Calculations with r2SCAN in VASP supplied the mean nearest-neighbour distance and formation energy for the 10 crystals that contain carbon listed here.

```
crystal               mean nearest-neighbour distance (Å)  formation energy (eV/atom)
Si4GeC3 (Pm)                                       1.9554                      0.0554
BeGeTeC (I2_12_12_1)                               2.0901                      0.3983
TiMoC (P3m1)                                       2.1185                     -0.5564
Ge3C (R3m)                                         2.1301                      0.5602
Ta4NbMo3C4 (Pm)                                    2.1498                     -0.4908
HfC (P6_3mc)                                       2.1517                     -0.6293
Ti2Ta3C5 (I4/mmm)                                  2.1633                     -0.8870
Ta2CN (I4_1/amd)                                   2.1675                     -0.8845
HfTiC (Cmmm)                                       2.1757                     -0.7707
ZrTiInC (P-6m2)                                    2.4253                     -0.8117
```

- Crystals with a higher formation energy tend, on the whole, to have a smaller mean nearest-neighbour distance.
- One departure from the rule concerns Ge3C and Si4GeC3. Although Ge3C has the higher formation energy (0.5602 eV/atom, compared with 0.0554 eV/atom), its mean nearest-neighbour distance of 2.1301 Å is larger than the 1.9554 Å of Si4GeC3.
- A further departure from the trend concerns HfTiC and Ti2Ta3C5. Although the formation energy of HfTiC is higher, at -0.7707 eV/atom compared with -0.8870 eV/atom, its mean nearest-neighbour distance is larger, with 2.1757 Å against 2.1633 Å for Ti2Ta3C5.
- The largest mean nearest-neighbour distance in the table belongs to ZrTiInC (2.4253 Å), the smallest to Si4GeC3 (1.9554 Å).